Manganese-doped crystals, substitution energy, distance to the site's neighbours and density of states near the Fermi level

The numbers in this table are calculated, not measured: substitution energy, distance to the site's neighbours and density of states near the Fermi level for 9 manganese-doped crystals, from HSE06 runs in the unnamed plane-wave code.

| crystal | crystal structure | defect | substitution energy (eV) | mean distance to neighbours (Å) | DOS within 0.4 eV of the Fermi level (states/eV per atom) |
|---|---|---|---|---|---|
| Cr23C6 | Fm-3m | Mn-doped, cell of 29 atoms | 0.9 | 2.030 | 0.509 |
| WB2 | P6_3/mmc | Mn-doped, cell of 48 atoms | 2.4 | 2.293 | 0.219 |
| TaCr2 | cubic Laves | Mn-doped, cell of 24 atoms | 0.9 | 2.416 | 0.673 |
| RuSi | CsCl type | Mn-doped, cell of 32 atoms | 2.3 | 2.437 | 0.101 |
| Al4Ni3Rh | P4/mmm | Mn-doped, cell of 32 atoms | 2.4 | 2.451 | 0.337 |
| Ru | hcp | Mn-doped, cell of 36 atoms | 2.3 | 2.624 | 0.606 |
| Pt2Si | I4/mmm | Mn-doped, cell of 24 atoms | 2.5 | 2.625 | 0.145 |
| Al5Mo | P6_322 | Mn-doped, cell of 36 atoms | 3.0 | 2.736 | 0.171 |
| Ti | P6/mmm | Mn-doped, cell of 36 atoms | 1.7 | 2.784 | 0.620 |

On the whole, crystals with a higher substitution energy have a lower density of states near the Fermi level, though not every pair follows this. Mn-doped WB2 and Mn-doped RuSi don't fit this. The substitution energy of Mn-doped WB2 is higher (2.4 eV vs. 2.3 eV), but its density of states near the Fermi level of 0.219 states/eV per atom is higher than the 0.101 states/eV per atom of Mn-doped RuSi.

For the record: neutral defects only, and the energies assume atoms are exchanged with the pure elements.